Calculated values of density of states near the Fermi level and distance to the site's neighbours for silicon-doped crystals

This table gives the density of states near the Fermi level and distance to the site's neighbours of 10 silicon-doped crystals. All values were calculated with PBEsol using VASP.

```
crystal     crystal structure                      defect  DOS within 0.4 eV of the Fermi level (states/eV per atom)  mean distance to neighbours (Å)
SnP                 rock salt  Si-doped, cell of 32 atoms                                                      0.332                            2.756
LiGa2Ir               Heusler  Si-doped, cell of 32 atoms                                                      0.404                            2.538
Y2H2C                   P-3m1  Si-doped, cell of 30 atoms                                                      0.284                            2.727
Al3GaAs2N2                R3m  Si-doped, cell of 32 atoms                                                      0.143                            2.328
PtBiSb                     R3  Si-doped, cell of 24 atoms                                                      0.314                            2.537
Zr2CS                P6_3/mmc  Si-doped, cell of 32 atoms                                                      0.219                            2.491
Nb3Sn                   Pm-3n  Si-doped, cell of 32 atoms                                                      1.099                            2.827
Zn2AuPtGe2                R3m  Si-doped, cell of 24 atoms                                                      0.369                            2.787
SbTe2               CdI2 type  Si-doped, cell of 27 atoms                                                      0.615                            2.827
Al3Cu2                 I4/mmm  Si-doped, cell of 25 atoms                                                      0.323                            2.757
```

As a rule, though with some exceptions, I find a larger distance to the site's neighbours for crystals whose density of states near the Fermi level is higher. For Si-doped LiGa2Ir and Si-doped Al3Cu2, the trend is reversed: Si-doped LiGa2Ir has the higher density of states near the Fermi level of the two (0.404 states/eV per atom and 0.323 states/eV per atom), but the distance to the site's neighbours of Si-doped LiGa2Ir (2.538 Å) is smaller than that of Si-doped Al3Cu2 (2.757 Å). In this set, the density of states near the Fermi level is highest for Si-doped Nb3Sn and lowest for Si-doped Al3GaAs2N2.